# Mean nearest-neighbour distance, Poisson's ratio and minimum direct gap of crystals that contain magnesium

Here we have 6 crystals that contain magnesium, and the table gives their mean nearest-neighbour distance, Poisson's ratio and minimum direct gap as we calculate them with rVV10 in the unnamed plane-wave code. The formula alone fixes the mean atomic mass, so that column needs no calculation.

| crystal | structure | mean nearest-neighbour distance (Å) | mean atomic mass (u) | Poisson's ratio | minimum direct gap (eV) |
|---|---|---|---|---|---|
| MgSc2Se4 | R-3m | 2.5683 | 61.44 | 0.3796 | 1.8 |
| MgGe2Br6 | P-3m1 | 2.8110 | 72.11 | 0.2983 | 2.2 |
| MgI2 | P4_2/nmc | 2.7646 | 92.70 | 0.3194 | 2.9 |
| MgH2O2 | P-3m1 | 1.1994 | 11.66 | 0.2084 | 4.2 |
| MgO | rock salt | 2.1260 | 20.15 | 0.1899 | 4.5 |
| MgCl2 | CdI2 type | 2.5216 | 31.74 | 0.2725 | 5.1 |

- The Poisson's ratio runs from 0.1899 for MgO up to 0.3796 for MgSc2Se4.
- The table shows a clear tendency. Crystals whose Poisson's ratio is higher mostly have a mean atomic mass that is higher too.
- MgSc2Se4 breaks this: its Poisson's ratio is 0.3796 against 0.2983 for MgGe2Br6, so it has the higher Poisson's ratio, yet its mean atomic mass of 61.44 u is lower than the 72.11 u of MgGe2Br6.